Crystals with the spinel structure and their calculated band gaps

For 6 crystals with the spinel structure, the table gives the band gaps. These are calculated values, obtained with LDA (VWN) in FLEUR. Before these calculations, the structures were relaxed with a different method, r2SCAN. The mean atomic mass column is read off the formula of each crystal and was not calculated.

| crystal | band gap (eV) | mean atomic mass (u) |
|---|---|---|
| Cr2HgS4 | 0.00 | 62 |
| CaCo2Se4 | 0.42 | 68 |
| MgCr2S4 | 0.57 | 37 |
| CaCo2S4 | 0.68 | 41 |
| CaCo2O4 | 0.82 | 32 |
| ZnGa2O4 | 2.56 | 38 |

In most of the table, the mean atomic mass falls as the band gap rises, so that a larger band gap tends to come with a lower mean atomic mass. One exception: CaCo2Se4 has a larger band gap than Cr2HgS4 (0.42 eV against 0.00 eV), while its mean atomic mass is higher (68 u against 62 u). A clear trend appears in CaCo2O4 0.82 eV, CaCo2S4 0.68 eV, CaCo2Se4 0.42 eV: as one element moves down its group, the band gap goes down at each step. The band gap ranges from 0.00 eV for Cr2HgS4 up to 2.56 eV for ZnGa2O4. Averaged over the 3 crystals that contain sulfur, the band gap is 0.42 eV, compared with 1.27 eV for the remaining crystals. With LDA (VWN), calculated band gaps usually come out smaller than the measured values.